**Table: minimum direct gap and effective electron mass for crystals of three elements**

The table below lists the minimum direct gap and effective electron mass of 6 crystals of three elements, which I calculated with PBE in SIESTA. For the structures I relied on a prior relaxation with PBEsol, a separate method from the one behind these numbers. The column with the mean atomic mass needs no calculation, since the formula already fixes it.

| crystal | structure | minimum direct gap (eV) | mean atomic mass (u) | electron mass (mₑ) |
|---|---|---|---|---|
| Na6ICl5 | Cmmm | 4.73 | 37 | 0.37 |
| Ba3Ti2O7 | Fmm2 | 2.27 | 52 | 0.84 |
| ZrHfO4 | R-3m | 3.67 | 56 | 0.84 |
| PbZrO3 | Pnma | 2.66 | 69 | 0.40 |
| SiPb6O8 | P6_3mc | 2.32 | 93 | 0.39 |
| Cd4HgTe5 | P3m1 | 0.44 | 129 | 0.05 |

I find the largest minimum direct gap for Na6ICl5, at 4.73 eV, and the smallest for Cd4HgTe5, at 0.44 eV. On the whole, crystals with a larger minimum direct gap have a lower mean atomic mass, though the rule is not strict. Compare PbZrO3 and Ba3Ti2O7. The minimum direct gap is 2.66 eV for PbZrO3 and 2.27 eV for Ba3Ti2O7, the mean atomic mass 69 u and 52 u. Here the crystal with the larger minimum direct gap has the higher mean atomic mass, contrary to the trend.